Films with (001) faces that contain silicon and their work function and density of states near the Fermi level

The table below holds 6 films with (001) faces that contain silicon. Its columns give the work function and density of states near the Fermi level. The values come from calculations with PBEsol in Quantum ESPRESSO. The atomic positions and cells had already been relaxed with LDA.

```
crystal       crystal structure                    film  work function (eV)  DOS within 0.2 eV of the Fermi level (states/eV per atom)
TiSi2(001)                    –  8 Å, Ti at the surface                 3.8                                                       0.74
TiTaSi4(001)                  –  8 Å, Ta at the surface                 4.2                                                       0.71
TiVSi4(001)                   –   8 Å, V at the surface                 4.1                                                       0.69
MnSi(001)                 P2_13                   8.9 Å                 4.4                                                       0.60
HfSi(001)                  Pnma                  12.9 Å                 4.1                                                       0.60
ZrTiSi4(001)                  –  8 Å, Zr at the surface                 3.5                                                       0.53
```

TiSi2(001) has the highest density of states near the Fermi level here, 0.74 states/eV per atom. ZrTiSi4(001) has the lowest, 0.53 states/eV per atom. In this table, knowing the work function of a crystal tells us little about its density of states near the Fermi level.